## Worked example: elastic constant C11, Young's modulus and elastic constant C33 of crystals of three elements

The table below lists the elastic constant C11, Young's modulus and elastic constant C33 of 9 crystals of three elements, all calculated with PET-OMat-S+D3(BJ) in UPET 0.3.1.

```
crystal,C11 (GPa),Young's modulus (GPa),C33 (GPa)
GaInS2 (P-3m1),90.44,47.4,43.21
Zr3Si3N8 (P-6),123.96,60.4,281.44
AlIn4As5 (I-4m2),99.18,70.7,80.27
SrReH9 (P6_3/mmc),84.36,71.7,86.57
GaAlSb2 (R3m),95.39,73.5,102.23
ScInN2 (P-4m2),218.81,119.8,167.33
Ti3Si3N8 (P-6),239.47,146.3,359.72
Ga2InN3 (P3m1),276.25,211.2,333.90
Si3GeC4 (P3m1),465.70,411.8,518.38
```

The elastic constant C11 and the elastic constant C33 broadly rise together: the crystals with a higher elastic constant C11 are, for the most part, those with a higher elastic constant C33. This does not hold for every pair. Although the elastic constant C11 of GaInS2 (90.44 GPa) is higher than that of SrReH9 (84.36 GPa), the elastic constant C33 of GaInS2 is lower: 43.21 GPa against 86.57 GPa.

The 3 crystals that contain silicon have a mean elastic constant C11 of 276.38 GPa, while the others average 144.07 GPa. Of all the crystals listed, Si3GeC4 has the highest elastic constant C11 (465.70 GPa) and SrReH9 the lowest (84.36 GPa).